For 11 crystals that contain aluminium, VASP 6.6.1 calculations at the PBE level give the effective electron mass and band gap shown below.

<table>
<tr><th>crystal</th><th>electron mass (mₑ)</th><th>band gap (eV)</th></tr>
<tr><td>LaNb2AlO8 (C2)</td><td>2.5</td><td>2.5</td></tr>
<tr><td>Li2AlInW4O16 (C2)</td><td>2.5</td><td>2.9</td></tr>
<tr><td>LaSc2AlO6 (P3m1)</td><td>2.0</td><td>3.0</td></tr>
<tr><td>LuNb2AlO8 (Cm)</td><td>1.3</td><td>3.2</td></tr>
<tr><td>Al2GaF9 (P-3m1)</td><td>0.6</td><td>5.9</td></tr>
<tr><td>AlBP2 (Pm)</td><td>0.4</td><td>0.7</td></tr>
<tr><td>Al4InN5 (R3m)</td><td>0.3</td><td>1.3</td></tr>
<tr><td>Al4Ga3InAs2P6 (Cm)</td><td>0.2</td><td>1.3</td></tr>
<tr><td>Al4GaSb5 (I-4)</td><td>0.1</td><td>0.9</td></tr>
<tr><td>Al2GaIn3As3P3 (P31m)</td><td>0.1</td><td>0.3</td></tr>
<tr><td>Al2Ga5As5P2 (R3m)</td><td>0.1</td><td>0.7</td></tr>
</table>

The band gap is largest for Al2GaF9, at 5.9 eV, and smallest for Al2GaIn3As3P3, at 0.3 eV. A larger effective electron mass tends to go with a larger band gap. Compare LaNb2AlO8 with Al2GaF9. With 2.5 mₑ, LaNb2AlO8 has the larger effective electron mass (against 0.6 mₑ), yet its band gap of 2.5 eV is smaller than the 5.9 eV of Al2GaF9. The 4 crystals that contain phosphorus have a mean band gap of 0.8 eV. The others average 2.8 eV.

As a rule, band gaps calculated with PBE fall below measured values.